### Results for point defects in crystals that contain indium: outward shift of the neighbours, maximum shift of a host atom and defect formation energy

For 8 point defects in crystals that contain indium, outward shift of the neighbours, maximum shift of a host atom and defect formation energy were calculated with PBE using VASP. The results are given below.

```
crystal,crystal structure,defect,mean outward shift of neighbours (Å),max. shift of a host atom (Å),defect formation energy (eV)
GaInCdO4,Imma,"In vacancy, cell of 27 atoms",0.2,0.2,7.974
In5As3P2,R3m,"As vacancy (site 2 of 3), cell of 29 atoms",-0.2,0.4,2.342
AlGa4InSb6,P3m1,"Sb-on-Ga antisite (site 4 of 4), cell of 36 atoms",0.2,0.3,1.471
AlInSbP,R3m,"Sb vacancy, cell of 27 atoms",-0.2,1.2,-0.113
ScAlInN3,P3m1,"Al vacancy, cell of 23 atoms",0.1,0.2,7.041
GaInSbP,P3m1,"P-on-In antisite, −2.4% biaxial strain in the (0001) plane, cell of 36 atoms",-0.1,0.3,1.923
AlIn3P4,P-43m,"P-on-In antisite, cell of 32 atoms",-0.1,0.1,2.251
In2AsP,P-4m2,"As vacancy, cell of 31 atoms",-0.3,0.4,2.433
```

The maximum shift of a host atom ranges from 0.1 Å for the P-on-In antisite in AlIn3P4 to 1.2 Å for the Sb vacancy in AlInSbP. A larger outward shift of the neighbours mostly goes with a smaller maximum shift of a host atom in this table. The Sb-on-Ga antisite in AlGa4InSb6 and the P-on-In antisite in AlIn3P4 do not follow this tendency. The Sb-on-Ga antisite in AlGa4InSb6 has the larger outward shift of the neighbours (0.2 Å against −0.1 Å), but its maximum shift of a host atom is larger (0.3 Å against 0.1 Å).